Table of volume per atom, lattice parameter c and minimum direct gap for crystals of space group P3m1 that contain iodine

The table below lists the calculated volume per atom, lattice parameter c and minimum direct gap of 8 crystals of space group P3m1 that contain iodine, obtained with SCAN in VASP.

\begin{tabular}{lrrr}
\hline
crystal & volume per atom (Å³) & c (Å) & minimum direct gap (eV) \\
\hline
Mg2PI & 25.08 & 7.14 & 2.9 \\
Ag2PbAsI & 27.64 & 8.12 & 0.9 \\
Ca2PI & 32.81 & 8.02 & 2.6 \\
Ca2AsI & 34.31 & 8.04 & 2.5 \\
Ca2SbI & 39.13 & 8.13 & 2.2 \\
Ca2BiI & 39.92 & 8.15 & 1.7 \\
Pb2SbI & 40.10 & 8.86 & 0.5 \\
Ba2SbI & 52.79 & 9.17 & 1.8 \\
\hline
\end{tabular}

As a rule, though not without exceptions, a larger volume per atom goes together with a larger lattice parameter c in this table. Against the tendency, Ca2PI combines a larger volume per atom than Ag2PbAsI (32.81 Å³ against 27.64 Å³) with a lattice parameter c that is smaller (8.02 Å against 8.12 Å). At the top of the range stands Ba2SbI, with a lattice parameter c of 9.17 Å. At the bottom stands Mg2PI, with 7.14 Å. Splitting the table helps. For the 3 crystals that contain antimony, the mean lattice parameter c is 8.72 Å, and for the remaining ones it is 7.89 Å. Along Ca2PI 8.02 Å, Ca2AsI 8.04 Å, Ca2SbI 8.13 Å, Ca2BiI 8.15 Å, where one element moves down its group, the lattice parameter c goes up with each step.